Results for crystals of three elements: static permittivity and shear modulus

For 9 crystals of three elements, the static permittivity and shear modulus were computed with VASP using PBEsol. The values are collected in the table below.

```
crystal   structure  static relative permittivity  shear modulus (GPa)
LuYF6         Fm-3m                          6.34                32.11
Li4SeS         R-3m                          7.67                29.79
B3SbO6           C2                          8.93                34.14
ScInN2          R3m                         12.62                45.82
ScAl3O6          R3                         12.94               119.98
Zn2SiO4        Pbam                         16.28                72.34
ZnCN2          R-3m                         16.42                32.69
Al6MoO12        R-3                         24.26               118.34
Sc5AlN6       P-6m2                         26.44                72.91
```

Of the crystals listed, ScAl3O6 has the highest shear modulus, at 119.98 GPa, and Li4SeS the lowest, at 29.79 GPa. Broadly speaking, shear modulus and static permittivity move together: the crystals whose shear modulus is higher mostly show a higher static permittivity. Counter to this trend, the shear modulus of ScInN2 (45.82 GPa) is higher than that of ZnCN2 (32.69 GPa), and yet the static permittivity of ScInN2 (12.62) is lower than that of ZnCN2 (16.42). Another departure concerns ScAl3O6, whose shear modulus of 119.98 GPa is higher than the 72.91 GPa of Sc5AlN6. Even so, the static permittivity of ScAl3O6 (12.94) is lower than that of Sc5AlN6 (26.44).